### Results for crystals that contain oxygen: band gap and density

Each of the 10 crystals that contain oxygen in the table was calculated with revPBE in GPAW, and the columns give the resulting band gap and density.

```
crystal            band gap (eV)  density (g/cm³)
HfO2 (rutile)                3.9            8.903
HfSiO4 (F-43m)               4.9            3.111
HfTiO4 (I-4m2)               2.2            6.060
HfO2 (I4_1/amd)              4.4            7.988
LiNbO3 (R-3)                 4.0            4.169
GaInO3 (R3c)                 1.4            6.579
HfSiO4 (I4_1/amd)            5.2            6.622
MgO (zinc blende)            3.5            2.662
Ga2O3 (C2/m)                 1.6            5.430
CdO (zinc blende)            0.0            6.166
```

Of all entries, HfSiO4 (I4_1/amd) has the largest band gap, 5.2 eV, and CdO the smallest, 0.0 eV. In this table, density and band gap show no clear relation. The mean band gap is 4.1 eV among the 5 crystals that contain hafnium and 2.1 eV among the others.

With revPBE, volumes usually come out slightly too large and densities slightly too low.